## A look at density, lattice parameter a and band gap in crystals of space group P1 that contain oxygen

Using VASP 6.6.1 and rev-vdW-DF2, we calculated the density, lattice parameter a and band gap for 6 crystals of space group P1 that contain oxygen, and the table shows the results. One property here is not a result of the calculations at all: the mean atomic mass follows from the formula alone.

```
crystal   density (g/cm³)  a (Å)  band gap (eV)  mean atomic mass (u)
SnPb2O4               7.8  5.148           1.91                    85
P8Se11O               4.0  4.293           1.56                    57
Re2Cl5O4              4.2  5.584           0.55                    56
TeH2O3                4.5  4.466           3.28                    30
H2SeO3                3.3  4.594           4.18                    21
H2SO3                 2.1  4.801           5.24                    14
```

Look down the table and a trend appears: crystals whose band gap is larger usually have a mean atomic mass that is lower. SnPb2O4 and Re2Cl5O4 go against this trend. SnPb2O4 has the larger band gap (1.91 eV against 0.55 eV), yet its mean atomic mass is higher, at 85 u against 56 u. Split the table in two. The 3 crystals that contain hydrogen average 4.23 eV in band gap, the others 1.34 eV. No crystal in the table exceeds the band gap of H2SO3, at 5.24 eV, and none falls below that of Re2Cl5O4, at 0.55 eV.